The following table gives calculated maximum atomic spin moment, density and formation energy for 11 crystals that contain cobalt. The calculations used PBE as implemented in VASP.

```json
[
  {"crystal": "CoAg (Cmmm)", "max. spin moment of an atom (μB)": 1.805, "density (g/cm³)": 9.40, "formation energy (eV/atom)": 0.48},
  {"crystal": "InCo3AgBi (P-6m2)", "max. spin moment of an atom (μB)": 1.385, "density (g/cm³)": 10.24, "formation energy (eV/atom)": 0.47},
  {"crystal": "CoCuAu (P3m1)", "max. spin moment of an atom (μB)": 1.742, "density (g/cm³)": 12.61, "formation energy (eV/atom)": 0.22},
  {"crystal": "CoCu (Cm)", "max. spin moment of an atom (μB)": 1.631, "density (g/cm³)": 8.88, "formation energy (eV/atom)": 0.13},
  {"crystal": "Co3NiCu (Imm2)", "max. spin moment of an atom (μB)": 1.688, "density (g/cm³)": 8.96, "formation energy (eV/atom)": 0.06},
  {"crystal": "MnCoNi6 (C2/m)", "max. spin moment of an atom (μB)": 3.269, "density (g/cm³)": 8.67, "formation energy (eV/atom)": -0.04},
  {"crystal": "FeCo2Ge (Heusler)", "max. spin moment of an atom (μB)": 2.859, "density (g/cm³)": 8.67, "formation energy (eV/atom)": -0.16},
  {"crystal": "CdCo3O4 (P3m1)", "max. spin moment of an atom (μB)": 2.543, "density (g/cm³)": 5.66, "formation energy (eV/atom)": -0.71},
  {"crystal": "Co3BiO8 (R-3m)", "max. spin moment of an atom (μB)": 0.492, "density (g/cm³)": 5.77, "formation energy (eV/atom)": -0.88},
  {"crystal": "Li6CoO4 (P4_2/nmc)", "max. spin moment of an atom (μB)": 2.443, "density (g/cm³)": 2.73, "formation energy (eV/atom)": -1.67},
  {"crystal": "La2FeCoO6 (P4/mmm)", "max. spin moment of an atom (μB)": 2.838, "density (g/cm³)": 7.10, "formation energy (eV/atom)": -2.31}
]
```

The density ranges from 2.73 g/cm³ for Li6CoO4 to 12.61 g/cm³ for CoCuAu. The density and the formation energy tend to rise together in this table.

CoCuAu has a higher density than CoAg (12.61 g/cm³ against 9.40 g/cm³), yet its formation energy is lower, at 0.22 eV/atom against 0.48 eV/atom. The 4 crystals that contain oxygen have a mean density of 5.31 g/cm³. For the others, the mean is 9.63 g/cm³.